Listed here are 9 crystals of space group Pmn2_1 that contain oxygen together with their volume per atom and formation energy, each obtained from a MACE-MPA-0 calculation in MACE 0.3.16.

| crystal | volume per atom (Å³) | formation energy (eV/atom) |
|---|---|---|
| ZrTiO4 | 19.549 | -3.30 |
| LaY2AlO6 | 14.354 | -3.33 |
| GeSnO4 | 11.135 | -1.76 |
| ZrSiO4 | 10.547 | -2.96 |
| HfSiO4 | 10.217 | -3.10 |
| AuHO2 | 10.199 | -0.43 |
| TiSiO4 | 9.314 | -2.93 |
| SiGeO4 | 8.886 | -2.26 |
| GaHO2 | 8.214 | -1.71 |

Taken as a whole, the table shows a tendency for the volume per atom to be smaller in crystals whose formation energy is higher. Not every pair follows the pattern. For GeSnO4 and HfSiO4, the formation energies are -1.76 eV/atom and -3.10 eV/atom, so GeSnO4 has the higher formation energy, yet the volumes per atom are 11.135 Å³ and 10.217 Å³, and the volume per atom of GeSnO4 is the larger one. ZrTiO4 and LaY2AlO6 have nearly the same formation energy, -3.30 eV/atom and -3.33 eV/atom, but clearly different volumes per atom, 19.549 Å³ and 14.354 Å³.